The calculations used CHGNet 0.3.0 as implemented in the chgnet package. They were carried out for 9 crystals that contain titanium. The table gives the resulting density and mean nearest-neighbour distance. The column of mean atomic mass was not calculated. It is derived from each formula.

| crystal | structure | density (g/cm³) | mean atomic mass (u) | mean nearest-neighbour distance (Å) |
|---|---|---|---|---|
| ZrTiO4 | Cmmm | 4.697 | 33.85 | 2.00 |
| TiAlNi4 | F-43m | 7.046 | 51.60 | 2.48 |
| Ti3VO8 | C222 | 3.822 | 26.88 | 1.94 |
| Ti2AgSbO6 | R3 | 5.192 | 42.14 | 1.99 |
| TiSnO4 | R-3m | 6.136 | 38.43 | 2.14 |
| La3Ti2N3O4 | I-4m2 | 6.346 | 51.54 | 2.15 |
| Ti2TaWN4 | P3m1 | 10.484 | 64.57 | 2.17 |
| Ti4CN3 | R-3m | 5.230 | 30.69 | 2.12 |
| Ti2NbWO8 | Immm | 5.978 | 41.71 | 2.00 |

The table shows a tendency. A larger mean nearest-neighbour distance usually comes with a higher density. An exception appears with ZrTiO4 and Ti2AgSbO6. With 2.00 Å, ZrTiO4 has the larger mean nearest-neighbour distance, while Ti2AgSbO6 has 1.99 Å. The density of ZrTiO4, 4.697 g/cm³, is lower than the 5.192 g/cm³ of Ti2AgSbO6.

La3Ti2N3O4 and Ti2TaWN4 have nearly the same mean nearest-neighbour distance, 2.15 Å and 2.17 Å. Their densities differ clearly, 6.346 g/cm³ against 10.484 g/cm³. Taken together, the 6 crystals that contain oxygen average 5.362 g/cm³ in density. The remaining crystals average 7.587 g/cm³. Ti2TaWN4 has the highest density of the table, 10.484 g/cm³. Ti3VO8 has the lowest, 3.822 g/cm³.